The table lists the calculated band gaps of 10 crystals of four elements, obtained with PBE+D3(BJ) in Quantum ESPRESSO. Unlike the other columns, the mean atomic mass follows directly from the formula.

```
crystal     structure  mean atomic mass (u)  band gap (eV)
InBi2SbTe6        R3m                 142.0            0.0
CdHg3I2Br6       Pmm2                 120.6            1.2
GaTlGe2Te2        R3m                 112.4            0.0
GaSbTe2Se         R3m                 105.1            0.0
InGeSbSe4         R3m                  89.3            0.0
SiPbAsP           R3m                  85.3            0.4
InSb2S4Cl        C2/m                  65.3            1.4
MgZnBr3Cl         P-1                  60.8            3.4
RbNaBr2O8         R3m                  33.0            2.2
AlGa3B2N6       P-6m2                  28.5            1.5
```

Where the band gap is larger, the mean atomic mass is mostly lower. CdHg3I2Br6 runs against this tendency: its band gap is larger than that of InGeSbSe4 (1.2 eV vs. 0.0 eV), but its mean atomic mass is higher (120.6 u vs. 89.3 u). Averaged over the 3 crystals that contain bromine, the band gap is 2.3 eV. The remaining crystals average 0.5 eV.

Calculated band gaps at the PBE+D3(BJ) level generally underestimate measured ones. Calculations of this kind do not establish that each of these crystals can be prepared, and some are purely hypothetical.